The following table gives the mean nearest-neighbour distance and surface energy of 10 films that contain boron. Every value in it was calculated with PET-OMat-S in UPET 0.3.1.

```
crystal          crystal structure    film  mean nearest-neighbour distance (Å)  surface energy (J/m²)
TaB(001)                 rock salt  18.4 Å                                 2.27                  2.062
AlGaBAs3(11-20)               P3m1   7.7 Å                                 2.26                  0.467
BeAlB(110)            half-Heusler   7.0 Å                                 2.08                  1.871
Mn2InB2(100)                  Cmmm   8.6 Å                                 2.06                  2.019
Fe2B(101)                   I4/mcm   6.4 Å                                 2.05                  2.745
FeNiB(010)                    Ima2  10.0 Å                                 2.03                  2.849
ScBC(11-20)               P6_3/mmc   8.7 Å                                 1.90                  1.932
MoB2(11-20)                   R-3m   7.5 Å                                 1.90                  3.046
RuB2(100)                     Pmmn   8.5 Å                                 1.88                  2.379
YB6(111)                     Pm-3m  11.8 Å                                 1.80                  1.431
```

I can make out no clear relation between mean nearest-neighbour distance and surface energy in this table. The mean nearest-neighbour distance ranges from 1.80 Å for YB6(111) up to 2.27 Å for TaB(001). The mean nearest-neighbour distance hardly separates TaB(001) from AlGaBAs3(11-20), at 2.27 Å and 2.26 Å, while the surface energy does, at 2.062 J/m² and 0.467 J/m².